# Minimum direct gap, ionisation energy and electron affinity of films with (110) faces

The table lists the minimum direct gap, ionisation energy and electron affinity of 20 films with (110) faces, calculated with PBEsol in Quantum ESPRESSO.

```
crystal	crystal structure	film	minimum direct gap (eV)	ionisation energy (eV)	electron affinity (eV)
KF(110)	rock salt	3.8 Å	4.9	5.86	0.944
NaLiCl2(110)	–	7 Å, Na at the surface	4.6	6.01	1.451
BaSrS2(110)	–	8 Å, Ba at the surface	2.1	3.58	1.506
RbBr(110)	rock salt	9.7 Å	3.8	5.52	1.700
NaTlGeF6(110)	F-43m	11.7 Å	5.3	7.53	2.366
YScInN3(110)	I4mm	7.0 Å	0.9	3.75	2.868
Mg2ZnBeO4(110)	–	8 Å, Be at the surface	3.0	5.61	3.013
Mg4ZnO5(110)	C2/m	5.6 Å	1.6	4.82	3.338
SiC(110)	zinc blende	12.3 Å, H-capped	1.7	5.08	3.386
Si(110)	diamond	7.7 Å, H-capped	1.1	4.74	3.630
ScTaO4(110)	I4_1md	4.8 Å	4.3	7.98	3.640
AlCuTe2(110)	I-42d	4.2 Å	1.8	5.47	3.738
BeTe(110)	zinc blende	17.8 Å	2.0	5.20	3.757
GaInP2(110)	I-42d	4.0 Å	2.0	5.51	3.761
GaAs(110)	zinc blende	8.0 Å	1.2	4.96	4.039
Cs2TiBr2Cl4(110)	Imm2	18.0 Å	1.8	6.09	4.379
Al2AsP(110)	–	8 Å, P at the surface	1.5	5.55	4.420
Hg2SeS(110)	Pmc2_1	3.7 Å	0.9	5.32	4.463
HfSiO4(110)	F-43m	8.7 Å	0.9	5.89	5.021
TiSnS4(110)	Imma	5.0 Å	0.7	6.02	5.305
```

NaTlGeF6(110) has the largest minimum direct gap in the table, 5.3 eV, and TiSnS4(110) the smallest, 0.7 eV. In most cases, a crystal with a larger electron affinity has a smaller minimum direct gap. Against this tendency, GaInP2(110) has a larger electron affinity than YScInN3(110) (3.761 eV against 2.868 eV) and still a larger minimum direct gap (2.0 eV against 0.9 eV). The electron affinity of Si(110) (3.630 eV) is close to that of ScTaO4(110) (3.640 eV). Their minimum direct gap, however, differs clearly: 1.1 eV for Si(110), 4.3 eV for ScTaO4(110).